The table below gives the outward shift of the neighbours, density of states near the Fermi level and maximum shift of a host atom of 12 point defects in crystals that contain molybdenum, as calculated with r2SCAN in VASP 6.6.1.

| crystal | crystal structure | defect | mean outward shift of neighbours (Å) | DOS within 0.4 eV of the Fermi level (states/eV per atom) | max. shift of a host atom (Å) |
|---|---|---|---|---|---|
| MoSi3C4 | P3m1 | Si-on-Mo antisite, cell of 32 atoms | -0.1 | 0.211 | 0.178 |
| Ti4MoN5 | C2/m | N vacancy (next to 2 Mo and 4 Ti), cell of 29 atoms | -0.1 | 0.379 | 0.179 |
| W2MoSi3Ge3 | Cm | Ge vacancy (next to 2 Ge, 2 Mo, 3 Si and 3 W), cell of 26 atoms | 0.0 | 0.326 | 0.214 |
| Nb3MoN4 | P-6m2 | N vacancy (next to 6 Nb), cell of 31 atoms | 0.0 | 0.423 | 0.042 |
| WMo3Si8 | C2/m | Si vacancy (site 2 of 4), cell of 35 atoms | 0.0 | 0.304 | 0.098 |
| Al5CuWMo | P4/mmm | Al-on-W antisite, cell of 32 atoms | 0.0 | 0.272 | 0.082 |
| Ta2WMoN4 | P3m1 | Ta vacancy (site 2 of 2), cell of 31 atoms | 0.0 | 0.210 | 0.110 |
| Nb2Mo2Si5Ge3 | Amm2 | Si vacancy (next to 1 Ge, 3 Mo, 2 Nb and 4 Si), cell of 35 atoms | 0.0 | 0.382 | 0.118 |
| W2MoN3 | R32 | Mo vacancy, cell of 23 atoms | 0.0 | 0.410 | 0.065 |
| HfMoN2 | P-6m2 | Mo-on-Hf antisite, cell of 32 atoms | 0.0 | 0.459 | 0.257 |
| VMoN2 | P-3m1 | Mo-on-V antisite, cell of 36 atoms | 0.1 | 0.463 | 0.055 |
| BaMoO3 | cubic perovskite | Ba-on-Mo antisite, cell of 35 atoms | 0.3 | 0.329 | 0.308 |

The values of the maximum shift of a host atom and those of the density of states near the Fermi level vary independently of one another, as far as this table shows.